For 9 films with (111) faces, the density of states near the Fermi level and work function below were calculated with PBE in Quantum ESPRESSO. The geometries come from an earlier relaxation with another method, PBEsol.

```
crystal,crystal structure,film,DOS within 0.2 eV of the Fermi level (states/eV per atom),work function (eV)
Au(111),fcc,14.2 Å,0.292,5.20
Al3Ag(111),Cu3Au type,9.3 Å,0.361,4.04
Rh2P(111),antifluorite,9.5 Å,0.434,4.52
YSn3(111),Cu3Au type,5.4 Å,0.560,3.92
Ir(111),fcc,19.9 Å,1.053,5.47
Ta(111),bcc,5.7 Å,1.123,3.67
MgZr6Sn(111),–,"10 Å, Sn at the surface",1.351,4.08
Ni(111),–,"10 Å, Ni at the surface",1.709,5.09
Pd(111),fcc,11.2 Å,2.188,5.22
```

The density of states near the Fermi level gives no clear guide to the work function here. Of these, Pd(111) has the highest density of states near the Fermi level (2.188 states/eV per atom) and Au(111) the lowest density of states near the Fermi level (0.292 states/eV per atom).